Below are 8 crystals that contain yttrium. The columns give their formation energies. These values come from PBE calculations in GPAW. The mean atomic mass is not a calculated result. It follows from the formula.

| crystal | mean atomic mass (u) | formation energy (eV/atom) |
|---|---|---|
| LuYIr6BC3 (P-6m2) | 122 | −0.0775 |
| YCo3B2 (P6/mmm) | 48 | −0.4924 |
| Y5Si3H (P6_3/mcm) | 59 | −0.7509 |
| Y2ScAlO6 (P4/mmm) | 35 | −3.0772 |
| YScAl2O6 (P-3m1) | 28 | −3.2084 |
| YAlN2 (Ima2) | 36 | −1.1521 |
| YNiBi (half-Heusler) | 119 | −0.7081 |
| Y2ZnP2Br2 (R3m) | 66 | −1.1788 |

The formation energy mostly grows with the mean atomic mass. A few crystals may break this pattern. Compare Y2ZnP2Br2 with YCo3B2. The mean atomic mass is higher for Y2ZnP2Br2, at 66 u against 48 u. The formation energy of Y2ZnP2Br2, −1.1788 eV/atom, is nevertheless lower than that of YCo3B2, −0.4924 eV/atom.